I ran r2SCAN calculations in the unnamed code for 13 films with (11-20) faces that contain carbon. The table gives their work function and surface energy.

| crystal | crystal structure | film | work function (eV) | surface energy (J/m²) |
|---|---|---|---|---|
| SiSn2C(11-20) | R3m | 7.7 Å | 4.46 | 0.7 |
| Si3C(11-20) | R3m | 10.2 Å | 4.86 | 0.9 |
| Nb2SbC(11-20) | P6_3/mmc | 6.6 Å | 4.08 | 1.9 |
| NbWSi2C4(11-20) | P3m1 | 7.8 Å | 4.18 | 1.9 |
| TiWPC(11-20) | R3m | 9.4 Å | 4.24 | 2.1 |
| Ti2CS(11-20) | P6_3/mmc | 7.9 Å | 3.81 | 2.4 |
| TiWC2(11-20) | P-6m2 | 7.2 Å | 4.10 | 2.4 |
| SiC(11-20) | R-3m | 13.9 Å | 4.89 | 2.7 |
| HfMoCN(11-20) | P3m1 | 4.5 Å | 3.80 | 2.8 |
| TiTaCN(11-20) | R3m | 6.1 Å | 3.78 | 3.2 |
| TiV2C2(11-20) | R-3m | 5.9 Å | 3.56 | 3.4 |
| ZrHfC2(11-20) | P-6m2 | 10.0 Å | 3.53 | 3.5 |
| TiTaNbC3(11-20) | P3m1 | 9.3 Å | 3.83 | 3.5 |

Surface energy and work function mostly move in opposite directions. Where the surface energy is higher, the work function is usually smaller. SiC(11-20) and Nb2SbC(11-20) go against this. SiC(11-20) has the higher surface energy, 2.7 J/m² against 1.9 J/m². Yet its work function is larger, 4.89 eV against 4.08 eV. Averaged over the 4 crystals that contain silicon, the surface energy is 1.6 J/m². For the rest it is 2.8 J/m².